Crystals of space group Pm-3m: net spin moments per atom

In this section we look at 13 crystals of space group Pm-3m, whose net spin moments per atom were calculated with LAK in VASP 6.6.1 and are given in the table below. The geometries entering these calculations come from a prior relaxation with PBEsol. The mean atomic mass listed in the table follows from the formula of each crystal and does not depend on the calculations.

| crystal | mean atomic mass (u) | net moment per atom (μB) |
|---|---|---|
| AlFe3C | 41 | 1.22 |
| Fe4C | 47 | 2.13 |
| Fe4N | 47 | 2.17 |
| Mn3ZnC | 48 | 1.83 |
| ZnFe3C | 49 | 1.41 |
| ZnCo3C | 51 | 0.95 |
| Fe4P | 51 | 2.17 |
| AlFe3Ge | 53 | 1.32 |
| InFe3C | 59 | 1.33 |
| CoNi3Cu8 | 62 | 0.17 |
| Li3VTe4 | 73 | 0.56 |
| CoNi3W8 | 142 | 0.31 |
| CoNi3Pt8 | 150 | 0.84 |

- The table suggests that the net spin moment per atom generally runs against the mean atomic mass: crystals whose mean atomic mass is higher mostly have a net spin moment per atom that is smaller.
- Fe4P is one case that doesn't fit. Its mean atomic mass of 51 u is higher than the 41 u of AlFe3C. Its net spin moment per atom of 2.17 μB is larger than the 1.22 μB of AlFe3C.
- For the 3 crystals that contain nickel, the mean net spin moment per atom is 0.44 μB, and for all the others it is 1.51 μB.